Calculated ionisation energy, band gap and electron affinity for films that contain aluminium

Here we have 8 films that contain aluminium, and the table gives their ionisation energy, band gap and electron affinity as we calculate them with PBE0 in the unnamed code. We don't relax the structures in these runs. That step uses PBEsol, a different method, and happens first.

| crystal | crystal structure | film | ionisation energy (eV) | band gap (eV) | electron affinity (eV) |
|---|---|---|---|---|---|
| LaAlO3(11-20) | R-3c | 5.4 Å | 7.19 | 5.9 | 1.306 |
| Al2Ga2SiO8(001) | C2/m | 7.5 Å | 8.09 | 4.0 | 4.098 |
| AlBiO3(11-20) | R3c | 10.7 Å | 6.91 | 4.0 | 2.936 |
| ScAlN2(110) | P4/mmm | 17.2 Å | 4.50 | 2.9 | 1.610 |
| AlIn4Sb2P3(11-20) | R3m | 8.6 Å | 5.68 | 2.3 | 3.413 |
| Al2TeC(11-20) | R3m | 10.8 Å | 5.31 | 1.9 | 3.392 |
| Sc2AlInN4(11-20) | R-3m | 4.7 Å | 4.53 | 1.9 | 2.625 |
| AlGa4Sb5(11-20) | R3m | 8.7 Å | 5.24 | 1.8 | 3.488 |

If we compare any two crystals, the one with the higher ionisation energy most often has the larger band gap as well. Al2TeC(11-20) breaks this: its ionisation energy is 5.31 eV against 4.50 eV for ScAlN2(110), so it has the higher ionisation energy, yet its band gap of 1.9 eV is smaller than the 2.9 eV of ScAlN2(110). Of all these crystals, ScAlN2(110) shows the lowest ionisation energy at 4.50 eV, while Al2Ga2SiO8(001) reaches 8.09 eV, the highest ionisation energy here. The 3 crystals that contain oxygen have a mean ionisation energy of 7.40 eV, and the others have one of 5.05 eV.